### Sheets that contain selenium: electron affinity, mean nearest-neighbour distance and minimum direct gap

Below are electron affinity, mean nearest-neighbour distance and minimum direct gap for 10 sheets that contain selenium. Every value comes from r2SCAN+D3(BJ)-ATM calculations done in the unnamed plane-wave code.

```
crystal,form,electron affinity (eV),mean nearest-neighbour distance (Å),minimum direct gap (eV)
ZrHf2Se6,3 layers,5.08,2.6722,1.57
Y2Te2Se,"turned 180°, Te over Te",4.92,2.9743,1.84
HfTeSe,single layer,4.72,2.7425,1.00
InSe,single layer,4.20,2.6446,2.09
MoSeS,4 layers,4.17,2.4411,1.60
W2SeS3,2 layers,4.13,2.4243,1.79
WMoSe4,5 layers,3.98,2.5264,1.42
MoTeSe,3 layers,3.91,2.5904,1.28
WSeS,4 layers,3.88,2.4470,1.66
GaSe,2 layers,3.65,2.4449,2.09
```

Looking down the mean nearest-neighbour distance column, the values run from 2.4243 Å for W2SeS3 to 2.9743 Å for Y2Te2Se. Crystals with a larger mean nearest-neighbour distance tend to have a larger electron affinity as well, though not in every case. Not every pair follows the tendency. The mean nearest-neighbour distance of MoTeSe is larger than that of MoSeS (2.5904 Å versus 2.4411 Å), while its electron affinity of 3.91 eV is smaller than the 4.17 eV of MoSeS.